Calculations with PET-OMat-S in UPET were carried out for 6 crystals with the rock-salt structure that contain boron, and the resulting lattice parameter a and density are collected in the table. No calculation is needed for the mean atomic mass, which is fixed by the formula of each crystal.

```
crystal,a (Å),mean atomic mass (u),density (g/cm³)
TaB,4.60,95.88,13.107
HfB,4.83,94.65,11.179
ZrB,4.91,51.02,5.742
BAs,4.61,42.87,5.831
VB,4.28,30.88,5.218
BP,4.27,20.89,3.575
```

Of all entries, TaB has the highest density, at 13.107 g/cm³, while BP has the lowest density, at 3.575 g/cm³. A higher density mostly goes together with a higher mean atomic mass in this table. An exception is found for BAs and ZrB: BAs has the higher density of the two (5.831 g/cm³ against 5.742 g/cm³), yet its mean atomic mass is lower (42.87 u against 51.02 u). For reference, density equals mean atomic mass over volume per atom. If u and Å³ are used, a factor of 1.6605 gives the result in g/cm³.